Below are PBEsol results for 6 films that contain tellurium. The calculations were run in GPAW and give the electron affinity, minimum direct gap and ionisation energy of each crystal. All calculations start from structures that LDA had already relaxed.

| crystal | crystal structure | film | electron affinity (eV) | minimum direct gap (eV) | ionisation energy (eV) |
|---|---|---|---|---|---|
| InCuTe2(110) | I-42d | 4.3 Å | 3.68 | 1.1 | 4.634 |
| CdTe(110) | zinc blende | 6.8 Å | 3.68 | 1.5 | 5.214 |
| Sb4Te3S3(010) | C2/m | 4.1 Å | 3.34 | 1.3 | 4.635 |
| ZnHg2Te3(010) | – | 13 Å, Te at the surface | 4.11 | 0.7 | 4.831 |
| ZnCd2Te2Se(010) | Imm2 | 4.3 Å | 3.63 | 1.5 | 5.164 |
| Cd2TeSe(11-20) | P3m1 | 4.4 Å | 3.45 | 2.2 | 5.667 |

Sorting by ionisation energy roughly sorts the crystals by minimum direct gap as well. Where the ionisation energy is higher, the minimum direct gap is usually larger. ZnHg2Te3(010) and InCuTe2(110) run against this trend. ZnHg2Te3(010) has the higher ionisation energy (4.831 eV against 4.634 eV). Yet its minimum direct gap is smaller, at 0.7 eV against 1.1 eV. The minimum direct gap of Cd2TeSe(11-20) is the largest in this set, at 2.2 eV. At the other end, ZnHg2Te3(010) has a minimum direct gap of 0.7 eV.